The maximum atomic spin moment, change in volume per atom and substitution energy of 7 point defects in crystals that contain sulfur were calculated with rVV10 in the unnamed plane-wave code and are tabulated below.

```
crystal  crystal structure                      defect  max. spin moment of an atom (μB)  change in volume (%)  substitution energy (eV)
VMoTe3S               P3m1  Br-doped, cell of 24 atoms                             0.692                -1.117                    -1.043
VPt3S8               P-3m1  Nb-doped, cell of 36 atoms                             1.229                 1.515                    -0.824
Bi2Te2S               R-3m  Si-doped, cell of 35 atoms                             0.180                -1.437                     1.434
WS2               P6_3/mmc  Mn-doped, cell of 24 atoms                             1.139                -0.766                     1.602
SiS2                P2_1/c  Sb-doped, cell of 36 atoms                             0.189                 2.961                     2.438
SnS2             CdI2 type  Ag-doped, cell of 27 atoms                             0.163                -1.990                     2.483
MoS2                   R3m  Bi-doped, cell of 36 atoms                             0.165                 3.836                     5.347
```

Ag-doped SnS2 has the smallest maximum atomic spin moment (0.163 μB), and Nb-doped VPt3S8 the largest (1.229 μB). The substitution energy broadly runs against the maximum atomic spin moment: crystals whose maximum atomic spin moment is larger mostly have a lower substitution energy. Although the maximum atomic spin moment of Nb-doped VPt3S8 is larger than that of Br-doped VMoTe3S (1.229 μB against 0.692 μB), its substitution energy is higher (-0.824 eV against -1.043 eV). The maximum atomic spin moment of Ag-doped SnS2 (0.163 μB) is close to that of Bi-doped MoS2 (0.165 μB), while the substitution energy is 2.483 eV and 5.347 eV respectively. Each defect is neutral, and its energy assumes that atoms are exchanged with the pure elements.